## Films with (100) faces: surface energy and mean nearest-neighbour distance

The surface energy and mean nearest-neighbour distance below were calculated for 11 films with (100) faces with PET-OMat-S, using UPET.

\begin{tabular}{lrrrr}
\hline
crystal & crystal structure & film & surface energy (J/m²) & mean nearest-neighbour distance (Å) \\
\hline
ZrGa3(100) & I4/mmm & 10.0 Å & 1.22 & 2.750 \\
In5As4P(100) & I-4 & 9.6 Å & 0.66 & 2.643 \\
In3SbP2(100) & I-4m2 & 10.8 Å & 0.44 & 2.624 \\
Al2Cu(100) & I4/mcm & 9.1 Å & 1.23 & 2.504 \\
CoPd(100) & C2/m & 17.4 Å & 1.52 & 2.496 \\
Nb5V2(100) & C2/m & 4.6 Å & 2.13 & 2.494 \\
Mn2FeGe(100) & Ama2 & 4.2 Å & 1.61 & 2.490 \\
CoWSi(100) & Pnma & 12.0 Å & 3.22 & 2.342 \\
Sc3GaN4(100) & I4/mmm & 6.7 Å & 1.02 & 2.176 \\
HfTiB2(100) & Pmn2\_1 & 6.2 Å & 2.82 & 2.044 \\
Ni2B(100) & I4/mcm & 9.8 Å & 2.69 & 2.041 \\
\hline
\end{tabular}

Crystals with a larger mean nearest-neighbour distance mostly have a lower surface energy. Compare CoPd(100) with Sc3GaN4(100). With 2.496 Å, CoPd(100) has the larger mean nearest-neighbour distance (against 2.176 Å), yet its surface energy of 1.52 J/m² is higher than the 1.02 J/m² of Sc3GaN4(100).